### Table of volume per atom and transverse speed of sound, crystals of space group P1

For 16 crystals of space group P1, volume per atom and transverse speed of sound were computed. The method was PET-OMat-S+D3(BJ), and the program was UPET. The table shows the results.

```
crystal         volume per atom (Å³)  transverse speed of sound (km/s)
Rb2Au2I3Cl3                    34.75                             0.807
ZnCd4HgSe5S                    27.15                             1.626
Ga4Te5Se                       29.92                             1.804
InCuTeS                        24.97                             1.879
In4Cu4TeSe3S4                  23.10                             1.970
Mg3ZnTeSe3                     26.63                             1.979
Mg3Zn3Hg2Se4S4                 23.65                             1.985
Mg5Zn3Te2Se6                   26.19                             1.987
MgZn2HgSe2S2                   23.26                             1.996
AlGa2In3As6                    25.57                             2.395
Cd2GeSnP4                      23.84                             2.472
Ga12BiSb2As3P6                 23.12                             2.682
Ga4InAs2P3                     22.23                             2.901
Ga5SbAsP3                      22.19                             3.011
Al7Sb3As3P                     24.85                             3.037
TaV3O10                        10.88                             3.552
```

- A higher transverse speed of sound mostly goes with a smaller volume per atom.
- AlGa2In3As6 does not follow this. Its transverse speed of sound is higher than that of In4Cu4TeSe3S4, 2.395 km/s against 1.970 km/s. Yet its volume per atom is larger: 25.57 Å³ against 23.10 Å³.
- Rb2Au2I3Cl3 has the largest volume per atom in the table, 34.75 Å³. The smallest volume per atom belongs to TaV3O10, with 10.88 Å³.